### Band gaps computed for a set of crystals of space group R-3m that contain potassium

Computed values of the band gaps are given for 6 crystals of space group R-3m that contain potassium. We used r2SCAN within Quantum ESPRESSO 7.5. All structures had been relaxed with PBEsol before these calculations. The mean atomic mass is not a computed result. It follows directly from the chemical formula.

| crystal | mean atomic mass (u) | band gap (eV) |
|---|---|---|
| KClF2 | 28.1 | 3.8 |
| K2CaC2O6 | 21.7 | 5.1 |
| K2SrC2O6 | 26.0 | 4.5 |
| K2MgC2O6 | 20.2 | 4.8 |
| K2ZnC2O6 | 24.0 | 3.7 |
| K | 39.1 | 0.0 |

At 5.1 eV, K2CaC2O6 shows the largest band gap of the set. K shows the smallest, with 0.0 eV. We observe an inverse trend between the mean atomic mass and the band gap. Exceptions may occur. The trend does not hold for KClF2 and K2ZnC2O6. KClF2 has a mean atomic mass of 28.1 u, which is higher than the 24.0 u of K2ZnC2O6. Its band gap of 3.8 eV is still larger than the 3.7 eV of K2ZnC2O6. Moving one element down its group gives K2MgC2O6 4.8 eV, K2CaC2O6 5.1 eV, K2SrC2O6 4.5 eV. The band gap is not monotonic along this series.